### Crystals of space group R3m: band gaps

This table gives calculated band gaps for 10 crystals of space group R3m. The calculations used PBE and were run in GPAW 26.7.0. The crystal structures were relaxed beforehand with r2SCAN. The mean atomic mass comes straight from the formula, not from the calculations.

```
crystal   band gap (eV)  mean atomic mass (u)
AlBiO3            2.591                    57
HfSiC2            1.263                    58
Tl3AsO3           1.204                   105
Tl3AsS3           1.074                   112
Tl3AsSe3          0.731                   132
GeTe              0.507                   100
AlInSbP           0.167                    74
NbVSiC            0.000                    46
TiNbSiC           0.000                    45
AgAuSn            0.000                   141
```

There is no obvious link between the band gap and the mean atomic mass here. Here is a series in which a single element moves down its group: Tl3AsO3 1.204 eV, Tl3AsS3 1.074 eV, Tl3AsSe3 0.731 eV. The band gap goes down at every step.

Expect PBE band gaps to be on the small side compared with measured values.